### Calculated Poisson's ratio and formation energy of crystals that contain aluminium

Listed below are the Poisson's ratio and formation energy of 9 crystals that contain aluminium, each computed at the PET-OMAD-S+D3(BJ) level with UPET 0.3.1.

```
crystal,structure,Poisson's ratio,formation energy (eV/atom)
Al6GaAs6P,Imm2,0.29,-0.36
Al4SbAs3,R3m,0.29,-0.25
Al4Se3S,P3m1,0.25,-0.66
GaAlN2,R-3m,0.24,-0.89
Al3GaSb2As2,Pm,0.28,-0.18
Al2Ga3As2P3,R3m,0.28,-0.37
ScAl2GaN4,R-3m,0.21,-1.34
Al5AsP4,I-4,0.29,-0.48
Al3SbP2,P3m1,0.30,-0.29
```

With 0.30, Al3SbP2 showed the highest Poisson's ratio of all entries. At the other end, the Poisson's ratio of ScAl2GaN4 was 0.21. A tendency was seen for the formation energy to be higher in crystals with a higher Poisson's ratio. An exception was Al6GaAs6P, whose Poisson's ratio of 0.29 exceeded the 0.28 of Al3GaSb2As2, while its formation energy of -0.36 eV/atom was lower than the -0.18 eV/atom of Al3GaSb2As2. The 4 crystals that contain phosphorus had a mean Poisson's ratio of 0.29, compared with 0.25 for the remainder.